## Calculated surface energy and mean nearest-neighbour distance of films with (010) faces

The table covers 9 films with (010) faces. Its columns give the surface energy and mean nearest-neighbour distance. Every value comes from a calculation with PBE in GPAW 26.7.0.

<table>
<tr><th>crystal</th><th>crystal structure</th><th>film</th><th>surface energy (J/m²)</th><th>mean nearest-neighbour distance (Å)</th></tr>
<tr><td>Te(010)</td><td>Pm-3m</td><td>13.7 Å</td><td>0.235</td><td>3.0974</td></tr>
<tr><td>BiSeI(010)</td><td>Pnma</td><td>6.3 Å</td><td>0.289</td><td>2.8171</td></tr>
<tr><td>AlGa5As6(010)</td><td>Cm</td><td>12.2 Å</td><td>0.564</td><td>2.4799</td></tr>
<tr><td>AlIn2AsP2(010)</td><td>Imm2</td><td>12.4 Å</td><td>0.603</td><td>2.4590</td></tr>
<tr><td>AlInCu2O4(010)</td><td>C2/m</td><td>6.2 Å</td><td>0.748</td><td>1.8847</td></tr>
<tr><td>ZrHfO4(010)</td><td>Cmmm</td><td>3.5 Å</td><td>1.856</td><td>2.0605</td></tr>
<tr><td>Si2GeN4(010)</td><td>P2_1/m</td><td>7.5 Å</td><td>2.363</td><td>1.7232</td></tr>
<tr><td>TaMo5(010)</td><td>Cmmm</td><td>13.5 Å</td><td>2.818</td><td>2.7075</td></tr>
<tr><td>LiBC5(010)</td><td>Amm2</td><td>3.8 Å</td><td>3.503</td><td>1.4554</td></tr>
</table>

The mean nearest-neighbour distance ranges from 1.4554 Å for LiBC5(010) to 3.0974 Å for Te(010). In most pairs of crystals, the one with the larger mean nearest-neighbour distance has the lower surface energy. TaMo5(010) is an exception. Its mean nearest-neighbour distance is larger than that of AlInCu2O4(010), 2.7075 Å against 1.8847 Å. Yet its surface energy is higher, 2.818 J/m² against 0.748 J/m².